Computed maximum shift of a host atom and defect formation energy for point defects in crystals that contain phosphorus

We calculated the maximum shift of a host atom and defect formation energy of 8 point defects in crystals that contain phosphorus with PBE, using VASP, and collect the results here.

| crystal | crystal structure | defect | max. shift of a host atom (Å) | defect formation energy (eV) |
|---|---|---|---|---|
| GaAlP2 | R3m | Al-on-P antisite (next to 1 Al and 3 Ga), cell of 28 atoms | 0.19 | 3.45 |
| Al2GaAs2P | P3m1 | Cu interstitial, cell of 25 atoms | 0.11 | 1.87 |
| AlIn3SbP3 | Amm2 | In-on-Sb antisite, cell of 32 atoms | 0.16 | 1.97 |
| GaP | zinc blende | H interstitial, cell of 33 atoms | 0.51 | 1.99 |
| Zn2HgSn3P6 | P-4m2 | Hg-on-Zn antisite, cell of 24 atoms | 0.16 | 1.04 |
| Hg2PBr | R3m | Hg vacancy (3-fold site), cell of 27 atoms | 0.86 | 1.46 |
| FeP2 | Pnnm | Fe vacancy, cell of 23 atoms | 0.15 | 1.95 |
| Al3Ga2As2P3 | Imm2 | Ga-on-As antisite, cell of 30 atoms | 0.13 | 2.91 |

In this table, the Hg vacancy in Hg2PBr has the largest maximum shift of a host atom, at 0.86 Å, and the Cu interstitial in Al2GaAs2P the smallest, at 0.11 Å. Knowing the maximum shift of a host atom of a crystal here tells you little about its defect formation energy. The mean maximum shift of a host atom is 0.15 Å for the 4 crystals that contain aluminium and 0.42 Å for all others.

For the defect energies, the defects are neutral and atoms are exchanged with the pure elements.